## Computed density of states near the Fermi level and work function for a set of films with (100) faces

With GPAW 26.7.0, the density of states near the Fermi level and work function were computed at the RPBE level for 14 films with (100) faces, which are collected in the following table. These calculations were performed on structures that had already been relaxed at the PBEsol level.

| crystal | crystal structure | film | DOS within 0.2 eV of the Fermi level (states/eV per atom) | work function (eV) |
|---|---|---|---|---|
| Ga3Sb2N(100) | I-4m2 | 7.8 Å | 0.161 | 4.04 |
| WMoSi4(100) | C2/m | 11.7 Å | 0.392 | 4.40 |
| Ni4PtSi2Ge(100) | – | 9 Å, Pt at the surface | 0.496 | 4.87 |
| W3BiP2(100) | – | 8 Å, Bi at the surface | 0.528 | 4.25 |
| ZrCuSi2(100) | P4/nmm | 5.5 Å | 0.531 | 4.10 |
| WP(100) | – | 8 Å, P at the surface | 0.536 | 4.81 |
| Ta3Ga2(100) | P4/mbm | 10.2 Å | 0.654 | 4.22 |
| TiVSi2(100) | Immm | 5.1 Å | 0.738 | 3.95 |
| HfTiCu2Ge2(100) | I4mm | 3.7 Å | 0.883 | 3.95 |
| FeCoPt(100) | Imm2 | 6.6 Å | 1.000 | 4.29 |
| ZrTi(100) | – | 8 Å, Ti at the surface | 1.263 | 3.01 |
| Zr3Ga2(100) | P4/mbm | 10.9 Å | 1.268 | 3.56 |
| Zr5Ti3Nb2(100) | – | 8 Å, Nb at the surface | 1.338 | 3.29 |
| Co6Ru(100) | C2/m | 3.9 Å | 1.571 | 3.86 |

The highest density of states near the Fermi level in the table is found for Co6Ru(100) (1.571 states/eV per atom), the lowest for Ga3Sb2N(100) (0.161 states/eV per atom). In general, a larger work function goes with a lower density of states near the Fermi level in this table, although the relation does not hold for every pair. An exception to this tendency is WP(100): its work function is larger than that of Ga3Sb2N(100) (4.81 eV against 4.04 eV), yet its density of states near the Fermi level is higher (0.536 states/eV per atom against 0.161 states/eV per atom). A further exception is found for FeCoPt(100) and ZrCuSi2(100): the work function of FeCoPt(100) is larger (4.29 eV against 4.10 eV), yet its density of states near the Fermi level is higher (1.000 states/eV per atom against 0.531 states/eV per atom).